### Data set of Poisson's ratio and band gap for crystals of three elements

Here you will find calculated values of the Poisson's ratio and band gap for 11 crystals of three elements. The calculations were done with PBEsol in ABINIT.

| crystal | structure | Poisson's ratio | band gap (eV) |
|---|---|---|---|
| TiTaAl6 | Cmmm | 0.1772 | 0.000 |
| TaNbAl6 | Cmmm | 0.1811 | 0.000 |
| Hf2TiC3 | P-3m1 | 0.2084 | 0.000 |
| TaNbIr6 | Fm-3m | 0.2326 | 0.000 |
| YNiBi | half-Heusler | 0.2438 | 0.207 |
| Al3BP4 | P-43m | 0.2563 | 0.989 |
| Al2CdSe4 | I-4 | 0.2665 | 2.023 |
| In2BP3 | I-4m2 | 0.2948 | 0.188 |
| Cs4SnS4 | P-43m | 0.2959 | 2.314 |
| HfPtGe | half-Heusler | 0.3231 | 1.165 |
| HfGeO4 | I-4m2 | 0.3534 | 3.042 |

The Poisson's ratio ranges from 0.1772 for TiTaAl6 to 0.3534 for HfGeO4. As a general tendency, the Poisson's ratio is higher where the band gap is larger.

Al3BP4 and In2BP3 go against this tendency. The band gap of Al3BP4 (0.989 eV) is larger than that of In2BP3 (0.188 eV), yet its Poisson's ratio (0.2563) is lower than the Poisson's ratio of In2BP3 (0.2948). For the 3 crystals in the table that contain tantalum, the Poisson's ratio averages 0.1970, while the remaining crystals average 0.2803.